## Volume per atom and maximum atomic spin moment across crystals of space group P6_3mc

The table below lists the volume per atom and maximum atomic spin moment of 8 crystals of space group P6_3mc, calculated with PBE+U in VASP 6.6.1. Unlike the other columns, the mean atomic mass is not computed but simply read off from the formula.

| crystal | volume per atom (Å³) | mean atomic mass (u) | max. spin moment of an atom (μB) |
|---|---|---|---|
| LiEuSn | 27.80 | 92.5 | 6.8 |
| Li4Eu4GaSn3 | 27.20 | 88.5 | 6.8 |
| Eu3Au8Sn4 | 23.73 | 167.1 | 6.7 |
| K6MnO4 | 19.89 | 32.1 | 4.5 |
| CsCrTe2O6 | 19.06 | 53.6 | 2.9 |
| Na2Cr3SnO8 | 11.71 | 32.0 | 2.8 |
| Na3Li3CoO4 | 11.17 | 19.3 | 2.6 |
| Li2Ni3MoO8 | 10.18 | 29.6 | 1.5 |

A larger maximum atomic spin moment tends to come with a larger volume per atom in this table.